**Computed substitution energy, density of states near the Fermi level, distance to the site's neighbours and change in volume per atom for indium-doped crystals**

Each of the 10 indium-doped crystals below appears with its substitution energy, density of states near the Fermi level, distance to the site's neighbours and change in volume per atom. The values come from calculations with r2SCAN in VASP.

```
crystal     crystal structure                      defect  substitution energy (eV)  DOS within 0.4 eV of the Fermi level (states/eV per atom)  mean distance to neighbours (Å)  change in volume (%)
MoC                  P6_3/mmc  In-doped, cell of 32 atoms                       5.4                                                       0.42                            2.361                   1.7
Co2NiS4                spinel  In-doped, cell of 28 atoms                       0.3                                                       0.50                            2.411                   5.0
Li2Si                    R-3m  In-doped, cell of 24 atoms                       0.3                                                       0.18                            2.500                   3.7
Li2CdAu               Heusler  In-doped, cell of 32 atoms                      −0.1                                                       0.28                            2.761                   0.6
Al3Ru2                 I4/mmm  In-doped, cell of 45 atoms                       2.0                                                       0.29                            2.826                   1.2
V2AlC                P6_3/mmc  In-doped, cell of 32 atoms                       0.9                                                       0.55                            2.841                   1.6
Al                     I4/mmm  In-doped, cell of 36 atoms                       0.9                                                       0.35                            2.905                   1.7
GeSb2Te4                 R-3m  In-doped, cell of 28 atoms                      −1.0                                                       0.43                            3.017                   1.0
Mg16ScAl12              I-43m  In-doped, cell of 29 atoms                       0.2                                                       0.37                            3.265                   0.8
Ba3LiN               P6_3/mmc  In-doped, cell of 30 atoms                      −1.2                                                       0.72                            4.101                  −2.8
```

The change in volume per atom and the distance to the site's neighbours mostly move in opposite directions in this table. Compare In-doped Al with In-doped Li2CdAu: the change in volume per atom of In-doped Al, 1.7 %, exceeds that of In-doped Li2CdAu, 0.6 %, yet the distance to the site's neighbours of In-doped Al, 2.905 Å, is larger than the 2.761 Å of In-doped Li2CdAu. At the top of the range in change in volume per atom stands In-doped Co2NiS4 with 5.0 %. At the bottom stands In-doped Ba3LiN with −2.8 %. The defects are neutral, and their energies refer to atoms exchanged with the pure elements.